The table below lists the formation energy and density of states near the Fermi level of 17 crystals that contain phosphorus, as calculated with PBE+D3(BJ) in VASP 6.6.1.

```json
[
  {"crystal": "HgPBr (Cm)", "formation energy (eV/atom)": -0.0663, "DOS within 0.2 eV of the Fermi level (states/eV per atom)": 0.119},
  {"crystal": "InB3P2N2 (Cm)", "formation energy (eV/atom)": -0.1312, "DOS within 0.2 eV of the Fermi level (states/eV per atom)": 0.153},
  {"crystal": "Pt2PBr (R3m)", "formation energy (eV/atom)": -0.2249, "DOS within 0.2 eV of the Fermi level (states/eV per atom)": 0.223},
  {"crystal": "In4P3Cl3 (P-1)", "formation energy (eV/atom)": -0.4199, "DOS within 0.2 eV of the Fermi level (states/eV per atom)": 0.355},
  {"crystal": "ScIn2SbP2 (P-6m2)", "formation energy (eV/atom)": 0.0350, "DOS within 0.2 eV of the Fermi level (states/eV per atom)": 0.361},
  {"crystal": "Nb2AsPS6 (Cm)", "formation energy (eV/atom)": -0.5807, "DOS within 0.2 eV of the Fermi level (states/eV per atom)": 0.397},
  {"crystal": "TiPS3 (R-3)", "formation energy (eV/atom)": -0.8216, "DOS within 0.2 eV of the Fermi level (states/eV per atom)": 0.462},
  {"crystal": "BiP (WC type)", "formation energy (eV/atom)": 0.2279, "DOS within 0.2 eV of the Fermi level (states/eV per atom)": 0.470},
  {"crystal": "Hg6BiP (P-6m2)", "formation energy (eV/atom)": 0.2647, "DOS within 0.2 eV of the Fermi level (states/eV per atom)": 0.483},
  {"crystal": "Ti2As3P2Br3 (Cm)", "formation energy (eV/atom)": -0.4793, "DOS within 0.2 eV of the Fermi level (states/eV per atom)": 0.499},
  {"crystal": "VTlP2Br2 (P-6m2)", "formation energy (eV/atom)": -0.3520, "DOS within 0.2 eV of the Fermi level (states/eV per atom)": 0.505},
  {"crystal": "VSbP2Cl2 (P-6m2)", "formation energy (eV/atom)": -0.3189, "DOS within 0.2 eV of the Fermi level (states/eV per atom)": 0.519},
  {"crystal": "TaFeP2Br2 (P-6m2)", "formation energy (eV/atom)": -0.2949, "DOS within 0.2 eV of the Fermi level (states/eV per atom)": 0.536},
  {"crystal": "NbPS4 (P-6m2)", "formation energy (eV/atom)": -0.4626, "DOS within 0.2 eV of the Fermi level (states/eV per atom)": 0.608},
  {"crystal": "ReMoP2Br2 (P-6m2)", "formation energy (eV/atom)": -0.0827, "DOS within 0.2 eV of the Fermi level (states/eV per atom)": 0.622},
  {"crystal": "VPBr (P3m1)", "formation energy (eV/atom)": -0.4113, "DOS within 0.2 eV of the Fermi level (states/eV per atom)": 0.704},
  {"crystal": "MoPBr (P-6m2)", "formation energy (eV/atom)": -0.0736, "DOS within 0.2 eV of the Fermi level (states/eV per atom)": 0.885}
]
```

The highest formation energy in the table belongs to Hg6BiP, at 0.2647 eV/atom, and the lowest to TiPS3, at −0.8216 eV/atom. The density of states near the Fermi level and the formation energy of these crystals do not appear to be related in any clear way. If we separate the 3 crystals that contain sulfur from the rest, we find a mean formation energy of −0.6216 eV/atom for them and of −0.1662 eV/atom for the others.